**Calculated minimum direct gap and electron affinity for films that contain lead**

The following table gives the minimum direct gap and electron affinity of 14 films that contain lead. The values are results of PBE calculations carried out in GPAW.

```
crystal,crystal structure,film,minimum direct gap (eV),electron affinity (eV)
PbF2(111),fluorite,6.9 Å,4.566,2.11
SrPbTe2(11-20),R-3m,4.7 Å,2.252,2.70
CsPbI3(010),Pnma,4.9 Å,3.056,2.99
Pb5Se2S3(010),Immm,6.1 Å,1.425,3.02
TiSnPb2O6(010),Amm2,12.0 Å,2.183,3.27
SnPbSe2(100),P4/nmm,4.3 Å,1.446,3.45
SnPb4Te4Se(100),Imm2,4.6 Å,0.992,3.61
SnPbTeS(11-20),R3m,8.8 Å,1.085,3.62
SnPbTe2(010),C2/m,9.2 Å,0.773,3.66
Pb5TeS4(100),C2/m,12.4 Å,0.784,3.78
Pb3SeS2(100),C2/m,19.3 Å,0.451,4.05
SiPb(10-10),wurtzite,3.8 Å,1.036,4.08
Pb4TeS3(100),C2/m,7.1 Å,0.496,4.78
Cs2PbCl6(111),Fm-3m,6.3 Å,1.673,5.28
```

Sorting the table by minimum direct gap shows the electron affinity decreasing for the most part. An exception is Cs2PbCl6(111): its minimum direct gap is larger than that of SnPb4Te4Se(100) (1.673 eV against 0.992 eV), yet its electron affinity is larger (5.28 eV against 3.61 eV).

Of the crystals in the table, PbF2(111) has the largest minimum direct gap, at 4.566 eV, and Pb3SeS2(100) the smallest, at 0.451 eV. For the 5 crystals that contain sulfur, the mean minimum direct gap comes to 0.848 eV. The remaining crystals average 1.997 eV.